The outward shift of the neighbours, maximum shift of a host atom and defect formation energy of point defects in crystals that contain tellurium

In the following table I have gathered the outward shift of the neighbours, maximum shift of a host atom and defect formation energy of 6 point defects in crystals that contain tellurium, which were obtained from PBEsol calculations carried out in VASP 6.6.1.

| crystal | crystal structure | defect | mean outward shift of neighbours (Å) | max. shift of a host atom (Å) | defect formation energy (eV) |
|---|---|---|---|---|---|
| TiSn3Te4S4 | R3m | S vacancy (next to 3 Sn), cell of 23 atoms | -0.065 | 0.6 | 1.23 |
| ZnHg2Te2S | Imm2 | Te-on-S antisite, cell of 30 atoms | 0.229 | 0.3 | 0.21 |
| ZnTe | zinc blende | Te vacancy, cell of 31 atoms | -0.127 | 0.9 | 3.15 |
| Zn2TeSe | R3m | Se vacancy, cell of 27 atoms | -0.010 | 0.8 | 3.28 |
| Ge3SnTe4 | Cm | Te vacancy (site 1 of 3), cell of 23 atoms | -0.594 | 3.1 | 1.90 |
| Pt3TeSe4S | Cm | S-on-Se antisite (site 4 of 4), cell of 27 atoms | -0.024 | 0.0 | 0.05 |

The defect formation energy and the maximum shift of a host atom appear to be linked, since a higher defect formation energy generally comes with a larger maximum shift of a host atom in this set. Not all crystals fit this pattern, as the case of the Se vacancy in Zn2TeSe and the Te vacancy in Ge3SnTe4 shows: the defect formation energy of the Se vacancy in Zn2TeSe is higher (3.28 eV against 1.90 eV), while its maximum shift of a host atom is smaller (0.8 Å against 3.1 Å). The maximum shift of a host atom ranges from 0.0 Å for the S-on-Se antisite in Pt3TeSe4S, which has the smallest maximum shift of a host atom, up to 3.1 Å for the Te vacancy in Ge3SnTe4, which has the largest maximum shift of a host atom.

Only neutral defects are considered, and their energies are relative to the pure elements with which atoms are exchanged.